# Computed density of states near the Fermi level and formation energy in a set of crystals of space group I4/mmm that contain carbon

The table below lists density of states near the Fermi level and formation energy for 10 crystals of space group I4/mmm that contain carbon, calculated with PBE in Quantum ESPRESSO 7.5.

```
crystal   DOS within 0.2 eV of the Fermi level (states/eV per atom)  formation energy (eV/atom)
Au2BC2                                                        0.204                        1.13
Hf2TiCN2                                                      0.280                       −1.51
Ta2NbC3                                                       0.287                       −0.65
Ta4NbC5                                                       0.324                       −0.66
Cu2BC2                                                        0.329                        0.91
Pd2BC2                                                        0.348                        0.78
Ti5C2N3                                                       0.352                       −1.43
Ag2BC2                                                        0.361                        1.17
Ta4VC5                                                        0.419                       −0.60
YNi2B2C                                                       0.496                       −0.54
```

A plot of the formation energy against the density of states near the Fermi level for these crystals would show no clear trend. Of the crystals listed, 5 contain boron. Their mean formation energy is 0.69 eV/atom, while that of the others is −0.97 eV/atom. The formation energy follows no single direction in the series Cu2BC2 0.91 eV/atom, Ag2BC2 1.17 eV/atom, Au2BC2 1.13 eV/atom, in which one element descends its group. Although Pd2BC2 and Ti5C2N3 are close in density of states near the Fermi level, at 0.348 states/eV per atom and 0.352 states/eV per atom, their formation energy is 0.78 eV/atom and −1.43 eV/atom respectively.